The table lists 9 films with (110) faces together with their ionisation energy and minimum direct gap. All values were calculated with WC in GPAW 26.7.0. All crystal structures had been optimized with PBEsol before the calculations.

```
crystal,crystal structure,film,ionisation energy (eV),minimum direct gap (eV)
NaCl(110),rock salt,9.9 Å,6.2,4.3
InP(110),zinc blende,6.2 Å,5.2,1.0
CdS(110),zinc blende,18.6 Å,6.0,1.3
BP(110),zinc blende,11.2 Å,5.4,1.1
SiGe(110),zinc blende,"7.9 Å, H-capped",4.5,1.2
InCuSe2(110),I-42d,8.2 Å,4.9,0.7
Pb2SeS(110),P4/mmm,9.0 Å,4.3,0.6
BN(110),zinc blende,7.6 Å,6.5,3.0
Li2S(110),antifluorite,8.0 Å,5.3,3.6
```

The ionisation energy and the minimum direct gap go roughly hand in hand here. A higher ionisation energy generally comes with a larger minimum direct gap. An example against the trend is InP(110) compared with SiGe(110). With 5.2 eV against 4.5 eV, InP(110) has the higher ionisation energy. Its minimum direct gap, however, is smaller: 1.0 eV against 1.2 eV. Next, compare CdS(110) with Li2S(110). This comparison also goes against the tendency. The ionisation energy is 6.0 eV for CdS(110) and 5.3 eV for Li2S(110), so the ionisation energy of CdS(110) is higher. The minimum direct gap is 1.3 eV for CdS(110) and 3.6 eV for Li2S(110). Thus the minimum direct gap of CdS(110) is smaller than that of Li2S(110). Look at the column for the minimum direct gap. Its largest entry, 4.3 eV, is that of NaCl(110). Its smallest entry, 0.6 eV, is that of Pb2SeS(110).